# Calculated change in volume per atom and distance to the site's neighbours of point defects in crystals that contain carbon

The change in volume per atom and distance to the site's neighbours below were calculated for 6 point defects in crystals that contain carbon with PBE, using VASP.

```
crystal,crystal structure,defect,change in volume (%),mean distance to neighbours (Å)
MoSiC2,R3m,"N-doped, cell of 28 atoms",-0.9,1.84
WC,WC type,25% Mo,-0.3,2.21
Si7GeC8,P3m1,14.3% P,-0.6,1.86
W2MoC3,P-6m2,16.7% P,6.0,2.43
TaSiC2,P6_3mc,"Al-doped, cell of 32 atoms",0.9,2.04
Ta2VC3,I4/mmm,25% Nb,0.0,2.21
```

The distance to the site's neighbours is mostly larger where the change in volume per atom is larger. Compare Al-doped TaSiC2 with WC with 25% Mo. With 0.9 %, Al-doped TaSiC2 has the larger change in volume per atom (against −0.3 %), yet its distance to the site's neighbours of 2.04 Å is smaller than the 2.21 Å of WC with 25% Mo. Averaged over the 3 crystals that contain silicon, the distance to the site's neighbours is 1.91 Å. Over the remaining crystals it is 2.28 Å. The distance to the site's neighbours is largest for W2MoC3 with 16.7% P, at 2.43 Å, and smallest for N-doped MoSiC2, at 1.84 Å.